On the minimum direct gaps of crystals that contain oxygen

The following table contains the minimum direct gaps of 9 crystals that contain oxygen. These values were obtained by calculation with rSCAN, run in GPAW. Prior to these calculations, r2SCAN had been used to relax the crystal structures. Unlike the other columns, the mean atomic mass was taken from the formula rather than calculated.

| crystal | mean atomic mass (u) | minimum direct gap (eV) |
|---|---|---|
| TiSi2O6 (C2) | 22.23 | 4.821 |
| Zr2Hf4SiGeO16 (P-4m2) | 52.21 | 4.481 |
| TeSeO4 (Ima2) | 45.09 | 3.457 |
| Sc3InO6 (Pm) | 34.57 | 3.305 |
| GaCuO2 (P6_3/mmc) | 41.32 | 2.127 |
| NbPb2BiO6 (Amm2) | 81.23 | 2.117 |
| RbAgO (I4/mmm) | 69.78 | 1.843 |
| HfWO5 (Pm) | 63.19 | 0.993 |
| Sr2SnPbO6 (Fm-3m) | 59.71 | 0.538 |

- Crystals with a higher mean atomic mass tended to have a smaller minimum direct gap.
- One exception was NbPb2BiO6, whose mean atomic mass of 81.23 u was higher than the 59.71 u of Sr2SnPbO6, while its minimum direct gap, 2.117 eV, was larger than that of Sr2SnPbO6, 0.538 eV.
- In the comparison of Zr2Hf4SiGeO16 with Sc3InO6, the tendency did not hold either. Zr2Hf4SiGeO16 reached the higher mean atomic mass of the two (52.21 u versus 34.57 u), yet its minimum direct gap (4.481 eV) was larger than that of Sc3InO6 (3.305 eV).
- No crystal in the table exceeded TiSi2O6 in minimum direct gap (4.821 eV), and none fell below Sr2SnPbO6 (0.538 eV).

Calculations of this type could not tell whether each of the crystals was possible to make, and a number of them existed only on paper.